Here are the ionisation energy, mean nearest-neighbour distance and electron affinity of 8 sheets that contain oxygen. None of these values is taken from experiment: each comes from my own PBE calculation in CP2K.

| crystal | ionisation energy (eV) | mean nearest-neighbour distance (Å) | electron affinity (eV) |
|---|---|---|---|
| NiPtO4 | 7.536 | 1.933 | 6.98 |
| TeO2 | 6.435 | 1.996 | 4.11 |
| P2O3 | 6.531 | 1.649 | 2.60 |
| AgPb4ClO4 | 5.287 | 2.328 | 2.55 |
| Sn2Pb2SO3 | 4.375 | 2.264 | 2.34 |
| As2O3 | 6.205 | 1.834 | 2.30 |
| Sb2O3 | 5.521 | 2.024 | 2.15 |
| SrO | 3.247 | 2.485 | 1.07 |

The mean nearest-neighbour distance and the ionisation energy tend to move in opposite directions: where the mean nearest-neighbour distance is larger, the ionisation energy is mostly lower. Not every pair follows this. For NiPtO4 the mean nearest-neighbour distance is 1.933 Å and for P2O3 it is 1.649 Å, so NiPtO4 has the larger mean nearest-neighbour distance, yet the ionisation energy of NiPtO4, 7.536 eV, is higher than that of P2O3, 6.531 eV. In this table NiPtO4 has the highest ionisation energy, 7.536 eV, and SrO the lowest, 3.247 eV.